The table below gives the mean nearest-neighbour distance and density of 13 crystals that contain carbon, calculated with r2SCAN in GPAW.

| crystal | mean nearest-neighbour distance (Å) | density (g/cm³) |
|---|---|---|
| Ca4CI4 (I4/mmm) | 2.95 | 4.21 |
| Na4SrSeC (P-6m2) | 2.80 | 2.62 |
| GeSn4C (P3m1) | 2.43 | 5.87 |
| Ta2PC (P6_3/mmc) | 2.31 | 12.44 |
| ZrMoSiC (R3m) | 2.30 | 6.50 |
| HfTa2SiC2 (P-3m1) | 2.29 | 12.12 |
| Si3Ge3PbC (R3m) | 2.20 | 5.37 |
| Ti3Al3C5 (P6_3/mmc) | 2.05 | 4.02 |
| GeC (P3m1) | 1.98 | 5.88 |
| Si8GeSnC6 (Pm) | 1.96 | 3.95 |
| TaWSi2C4 (P3m1) | 1.94 | 8.20 |
| Ge3Sn2C7 (P3m1) | 1.81 | 5.83 |
| SiC3 (P-4m2) | 1.69 | 3.33 |

Sorting the table by density does not put the mean nearest-neighbour distance in any recognisable order. With 5.87 g/cm³ and 5.83 g/cm³, GeSn4C and Ge3Sn2C7 are almost equal in density, yet the mean nearest-neighbour distance is 2.43 Å for GeSn4C and 1.81 Å for Ge3Sn2C7.